### Maximum atomic spin moment and gap between filled and empty levels of point defects in crystals that contain oxygen

This table collects maximum atomic spin moment and gap between filled and empty levels for 12 point defects in crystals that contain oxygen, each calculated with PBEsol in SIESTA. The structures used here had earlier been relaxed with HSE06.

| crystal | crystal structure | defect | max. spin moment of an atom (μB) | gap between filled and empty levels (eV) |
|---|---|---|---|---|
| TiO2 | rutile | Mo-doped, cell of 48 atoms | 1.2 | 0.000 |
| BaLa2PdO5 | P4/mbm | P-doped, cell of 36 atoms | 0.5 | 0.000 |
| Li2O | Pnma | Cd-doped, cell of 48 atoms | 0.3 | 0.037 |
| Ta2VO6 | P4_2/mnm | S-doped, cell of 36 atoms | 2.5 | 0.053 |
| AlWO4 | C2/m | Br-doped, cell of 36 atoms | 0.3 | 0.061 |
| NbAlO4 | C2/m | Sn-doped, cell of 36 atoms | 0.6 | 0.149 |
| ZrO2 | P4_2/nmc | Ag-doped, cell of 24 atoms | 0.3 | 0.150 |
| HfO2 | P4_2/nmc | Bi-doped, cell of 48 atoms | 0.2 | 0.164 |
| CaTa4O11 | P6_322 | Zr-doped, cell of 32 atoms | 0.4 | 0.393 |
| LiLa2FeO6 | R-3 | 16.7% S | 2.4 | 0.460 |
| LiNbO3 | R3c | La-doped, cell of 40 atoms | 0.5 | 0.462 |
| MgTa2O6 | P4_2/mnm | P-doped, cell of 36 atoms | 0.7 | 0.672 |

Gap between filled and empty levels does not follow maximum atomic spin moment in any clear way here. For the 3 entries that contain tantalum, the mean gap between filled and empty levels comes to 0.373 eV, while the rest come to 0.165 eV.